Table of density, band gap, volume per atom and effective hole mass: crystals that contain oxygen

This table collects 8 crystals that contain oxygen. Their density, band gap, volume per atom and effective hole mass were calculated with VASP at the LDA level.

```
crystal,density (g/cm³),band gap (eV),volume per atom (Å³),hole mass (mₑ)
YBiTeO2 (I4mm),8.121,0.92,18.708,0.4
Hf2TeSO2 (P2_1),9.500,1.68,15.983,0.5
Nb2O5 (Pmmn),4.646,1.99,13.572,2.1
YTi2NbO8 (I-4),5.341,2.46,10.507,1.7
Sr2TaBiO6 (I4/m),7.683,2.48,14.290,0.4
Ta2Zn4O9 (P-3c1),8.012,2.90,10.604,1.5
Ca2ZnWO6 (P2_1/c),6.283,2.99,11.241,0.8
MgO (P4_2/mnm),2.783,3.53,12.025,1.8
```

Although YBiTeO2 and Ta2Zn4O9 match closely in density, at 8.121 g/cm³ and 8.012 g/cm³, they differ clearly in effective hole mass, at 0.4 mₑ and 1.5 mₑ. On the whole, density and effective hole mass move in opposite directions here: a higher density usually comes with a smaller effective hole mass. One exception is Hf2TeSO2. Its density is higher than that of Sr2TaBiO6 (9.500 g/cm³ against 7.683 g/cm³), yet its effective hole mass is larger (0.5 mₑ against 0.4 mₑ).